**Calculated values of density of states near the Fermi level, degree of spin polarisation near the Fermi level and maximum atomic spin moment for crystals of space group P-4m2**

The following table reports calculated density of states near the Fermi level, degree of spin polarisation near the Fermi level and maximum atomic spin moment for 12 crystals of space group P-4m2, obtained with PBEsol in FLEUR MaX-R8.1. The structures entering the calculations were taken from an earlier relaxation with PBE.

| crystal | DOS within 0.2 eV of the Fermi level (states/eV per atom) | degree of spin polarisation (%) | max. spin moment of an atom (μB) |
|---|---|---|---|
| Mn3Co3Pt2 | 1.54 | 1 | 3.19 |
| Mn2Co3Ni3 | 1.44 | 17 | 2.78 |
| CrFeNi3Pt3 | 1.17 | 21 | 3.10 |
| La2FeMoSi2 | 1.18 | 23 | 2.08 |
| La2FeMoPb2 | 1.43 | 24 | 2.32 |
| FeNi3PdPt3 | 1.02 | 38 | 3.06 |
| Mn2Ni3Rh3 | 1.32 | 38 | 3.04 |
| TiFeNi3Pt3 | 0.54 | 63 | 3.21 |
| Fe2Co3Au3 | 0.84 | 64 | 2.98 |
| MnCoNi3Pd3 | 1.11 | 66 | 3.81 |
| FeCoNi3Pt3 | 1.22 | 68 | 3.05 |
| RbMnCuN2 | 0.42 | 80 | 2.78 |

With a density of states near the Fermi level of 1.54 states/eV per atom, Mn3Co3Pt2 stands at the upper end of the range, while RbMnCuN2, at 0.42 states/eV per atom, marks the lower end. In general, the degree of spin polarisation near the Fermi level decreases as the density of states near the Fermi level increases, so that a higher density of states near the Fermi level mostly goes with a lower degree of spin polarisation near the Fermi level. For FeCoNi3Pt3 and FeNi3PdPt3 the trend is reversed: FeCoNi3Pt3 has the higher density of states near the Fermi level of the two (1.22 states/eV per atom against 1.02 states/eV per atom), while its degree of spin polarisation near the Fermi level is higher (68 % against 38 %). A similar inversion also appears for Mn2Ni3Rh3 relative to CrFeNi3Pt3: its density of states near the Fermi level is higher (1.32 states/eV per atom against 1.17 states/eV per atom), while its degree of spin polarisation near the Fermi level of 38 % is higher than the value of 21 % obtained for CrFeNi3Pt3.